The table below lists the shear modulus and Poisson's ratio of 11 crystals that contain selenium, all calculated with Stillinger-Weber in LAMMPS.

| crystal | shear modulus (GPa) | Poisson's ratio |
|---|---|---|
| ZnCd3TeSe3 (Amm2) | 29 | 0.2749 |
| Hg5Te4Se (Cm) | 15 | 0.3461 |
| ZnCd2HgSe2S2 (Aem2) | 32 | 0.2864 |
| Cd4TeSeS2 (Pmm2) | 31 | 0.2565 |
| ZnCd3Se4 (P2_1) | 31 | 0.2684 |
| Cd4Te2SeS (Amm2) | 25 | 0.2764 |
| Zn6Cd2SeS7 (Cm) | 33 | 0.3114 |
| ZnHg2Te2Se (Imm2) | 17 | 0.3421 |
| Zn3HgSe4 (Cm) | 27 | 0.3209 |
| ZnCd4Te4Se (I-4m2) | 22 | 0.3000 |
| CdHg4Te4Se (P1) | 16 | 0.3353 |

At one end of the range of shear moduli stands Zn6Cd2SeS7, with 33 GPa. At the other end is Hg5Te4Se, with 15 GPa. As a general tendency, where the Poisson's ratio is higher, the shear modulus is lower.

Compare Zn6Cd2SeS7 with ZnCd3TeSe3. The Poisson's ratio of Zn6Cd2SeS7 is higher (0.3114 against 0.2749), while its shear modulus is higher (33 GPa against 29 GPa). Of the crystals listed, 7 contain tellurium. Their mean shear modulus is 22 GPa, against 31 GPa for the others.